Calculations with rev-vdW-DF2 in VASP 6.6.1 provide the distance to the site's neighbours, maximum atomic spin moment and maximum gap near the Fermi level of 7 point defects in crystals that contain chlorine, which are given in the table below.

```
crystal,crystal structure,defect,mean distance to neighbours (Å),max. spin moment of an atom (μB),max. gap near the Fermi level (eV)
NbCl3O,P-42_1m,12.5% N,1.92,0.434,1.756
CrAlCl2O2,Pmm2,"Mn-doped, cell of 24 atoms",2.02,3.748,0.286
NiCl2,R-3m,"7.14% Se, −2% biaxial strain in the (0001) plane",2.38,1.407,0.436
CrCl3,R-3,"Pt-doped, cell of 32 atoms",2.42,2.851,1.110
BeCl2,Ibam,12.5% Te,2.43,0.453,3.655
Ag2ReCl6,R-3,25% Cd,2.59,1.991,0.371
SnCl2,Pnma,"In-doped, cell of 24 atoms",2.92,0.382,1.695
```

As the maximum atomic spin moment increases, the maximum gap near the Fermi level mostly decreases. Not every pair follows this pattern. For BeCl2 with 12.5% Te the maximum atomic spin moment is 0.453 μB and for In-doped SnCl2 it is 0.382 μB, so BeCl2 with 12.5% Te has the larger maximum atomic spin moment, yet the maximum gap near the Fermi level of BeCl2 with 12.5% Te, 3.655 eV, is larger than the 1.695 eV of In-doped SnCl2. Of the crystals listed, Mn-doped CrAlCl2O2 has the largest maximum atomic spin moment, 3.748 μB, and In-doped SnCl2 the smallest, 0.382 μB.